Take 13 crystals that contain potassium. Their minimum direct gaps were worked out with LDA in FLEUR, and that is what the table shows. The crystal structures were relaxed beforehand with PBEsol, and these calculations start from those structures. The mean atomic mass is just the formula worked out, not something the calculations produce. Keep in mind that the calculations say nothing about whether each crystal can be made, and some of these exist only on paper.

```
crystal                    mean atomic mass (u)  minimum direct gap (eV)
KMgF3 (cubic perovskite)                   24.1                     7.29
KZnF3 (cubic perovskite)                   32.3                     5.38
KCdF3 (cubic perovskite)                   41.7                     4.58
KMgH3 (cubic perovskite)                   13.3                     4.40
KBr (rock salt)                            59.5                     4.12
KTaO3 (cubic perovskite)                   53.6                     2.68
KY2AgO4 (C2/m)                             48.6                     2.44
K2TaNbO6 (P4mm)                            44.8                     1.81
KBiO2 (R-3m)                               70.0                     1.67
KBiS2 (R-3m)                               78.0                     1.65
KPbBr3 (cubic perovskite)                  97.2                     1.39
K2PdBr4 (P4/mmm)                           72.0                     1.13
K3BaSe2Br (P4/mmm)                         70.4                     0.81
```

Of all the crystals here, the minimum direct gap is largest for KMgF3 (7.29 eV) and smallest for K3BaSe2Br (0.81 eV). Looking across the table, a higher mean atomic mass tends to come with a smaller minimum direct gap.

An exception is KBr: its mean atomic mass is higher than that of K2TaNbO6 (59.5 u against 44.8 u), yet its minimum direct gap is larger (4.12 eV against 1.81 eV). The 3 crystals that contain fluorine have a mean minimum direct gap of 5.75 eV, while the others average 2.21 eV.